In the table that follows, 8 films with (11-20) faces that contain nitrogen are listed together with their surface energy and mean nearest-neighbour distance. These values were not measured but calculated, with MACE-MPA-0+D3(BJ) in MACE.

```
crystal          crystal structure    film  surface energy (J/m²)  mean nearest-neighbour distance (Å)
CdSiN2(11-20)                  R3m   9.5 Å                   0.72                                1.835
GaAlN2(11-20)                 P3m1   6.2 Å                   2.22                                1.855
ZnGeN2(11-20)                  R3m   8.0 Å                   1.43                                1.862
ScAlGaN3(11-20)               P3m1   4.8 Å                   1.89                                1.886
GaInN2(11-20)                  R3m  10.2 Å                   1.51                                1.966
Al3P2N(11-20)                 P3m1   5.4 Å                   0.96                                2.083
Al2InP2N(11-20)               P3m1   3.7 Å                   0.57                                2.116
ScInN2(11-20)                 R-3m   6.5 Å                   2.15                                2.139
```

The mean nearest-neighbour distance and the surface energy did not show any clear connection here. The mean nearest-neighbour distance of GaAlN2(11-20), 1.855 Å, lay close to that of ZnGeN2(11-20), 1.862 Å. Their surface energy, on the other hand, was clearly different: 2.22 J/m² against 1.43 J/m².